The table lists the maximum zone-centre phonon frequency without LO shift, minimum optical phonon frequency and lattice parameter a of 12 crystals of space group P4/mmm that contain nitrogen. All values were calculated with SevenNet-l3i5 in SevenNet.

```
crystal	max. phonon at Γ, no LO shift (cm⁻¹)	min. optical phonon at Γ (cm⁻¹)	a (Å)
TiCrN2	445	120.55	2.96
ZrNbN2	479	105.79	3.21
Hf3Ti5N8	583	96.94	4.38
Cu6PdRuN2	631	70.29	3.86
NaAu2N	588	63.98	4.14
Y2Sc5GaN8	635	-100.80	4.65
HfCrN2	474	-131.40	3.11
ZrCrN2	461	-182.00	3.15
Cr6RhRuN2	810	-214.56	3.83
CaTaNO2	620	-222.61	4.00
NbRuN2	300	-237.97	3.13
VWN2	477	-288.84	3.01
```

Ordering the crystals by rising maximum zone-centre phonon frequency without LO shift puts them roughly in order of rising lattice parameter a too. Cr6RhRuN2 and Hf3Ti5N8 go against this. Cr6RhRuN2 has the higher maximum zone-centre phonon frequency without LO shift (810 cm⁻¹ against 583 cm⁻¹), yet its lattice parameter a is smaller (3.83 Å against 4.38 Å). Another exception is Cu6PdRuN2 compared with NaAu2N. Its maximum zone-centre phonon frequency without LO shift is higher, 631 cm⁻¹ against 588 cm⁻¹. Its lattice parameter a, at 3.86 Å, is nonetheless smaller than that of NaAu2N, at 4.14 Å. The lattice parameter a is largest for Y2Sc5GaN8 (4.65 Å) and smallest for TiCrN2 (2.96 Å). If a frequency below is negative, it is imaginary. In that case the structure is not stable in the form shown.